Crystals with the fcc structure: calculated Poisson's ratio, lattice parameter a, Fermi velocity and elastic constant C11

We report the Poisson's ratio, lattice parameter a, Fermi velocity and elastic constant C11 of 7 crystals with the fcc structure, calculated at the LAK level with VASP 6.6.1.

| crystal | Poisson's ratio | a (Å) | mean Fermi velocity (×10⁵ m/s) | C11 (GPa) |
|---|---|---|---|---|
| Au | 0.4429 | 4.255 | 14.4 | 110.50 |
| Ti | 0.3234 | 4.176 | 3.3 | 133.77 |
| Pt | 0.4360 | 4.003 | 4.1 | 245.38 |
| Rh | 0.2479 | 3.871 | 5.9 | 359.29 |
| Ru | 0.2538 | 3.838 | 6.7 | 422.52 |
| Co | 0.2806 | 3.590 | 5.4 | 242.06 |
| Ni | 0.2751 | 3.547 | 3.6 | 296.23 |

Au shows the highest Poisson's ratio in the table, at 0.4429, while Rh shows the lowest, at 0.2479. The Poisson's ratio and the elastic constant C11 broadly move in opposite directions: where the Poisson's ratio is higher, the elastic constant C11 is mostly lower.

Pt and Ti go against this trend: Pt has the higher Poisson's ratio of the two (0.4360 against 0.3234), yet its elastic constant C11 is higher (245.38 GPa against 133.77 GPa). The Poisson's ratio hardly separates Au (0.4429) from Pt (0.4360), whereas the elastic constant C11 does (110.50 GPa versus 245.38 GPa).